Crystals that contain phosphorus: net spin moment per atom outside the frozen 4f shells and formation energy

For 10 crystals that contain phosphorus, the table gives the net spin moment per atom outside the frozen 4f shells and formation energy as obtained from PBE calculations carried out with VASP. No calculation enters the mean atomic mass. It follows from the formula of each crystal.

| crystal | net moment per atom, without frozen 4f (μB) | formation energy (eV/atom) | mean atomic mass (u) |
|---|---|---|---|
| Pr2Fe2Pt6P (Amm2) | 0.51 | -0.769 | 145 |
| Nd2MnGe2P (Pnnm) | 0.46 | -0.737 | 87 |
| PrErCo12P7 (P-6) | 0.24 | -0.778 | 59 |
| Sm3Co2Cu2P4 (P-3m1) | 0.10 | -0.885 | 75 |
| PrCoP2 (Cmce) | 0.06 | -0.986 | 65 |
| TmNi8P5 (Pmmn) | 0.00 | -0.632 | 57 |
| Ho2NiB6P4 (Pbam) | 0.00 | -0.062 | 44 |
| ErNi4P2 (P4_2/mnm) | 0.00 | -0.845 | 66 |
| ErNi4P4 (I4/m) | 0.00 | -0.560 | 58 |
| TbCo4P12 (Im-3) | 0.00 | -0.553 | 45 |

Taking the 4 crystals that contain nickel as one group and the rest as another, the mean net spin moment per atom outside the frozen 4f shells comes to 0.00 μB and 0.23 μB. As a rule, though not always, a crystal with a larger net spin moment per atom outside the frozen 4f shells also has a higher mean atomic mass. PrErCo12P7 and ErNi4P2 go against this trend. PrErCo12P7 has the larger net spin moment per atom outside the frozen 4f shells of the two (0.24 μB against 0.00 μB), yet its mean atomic mass, 59 u, is lower than that of ErNi4P2, 66 u.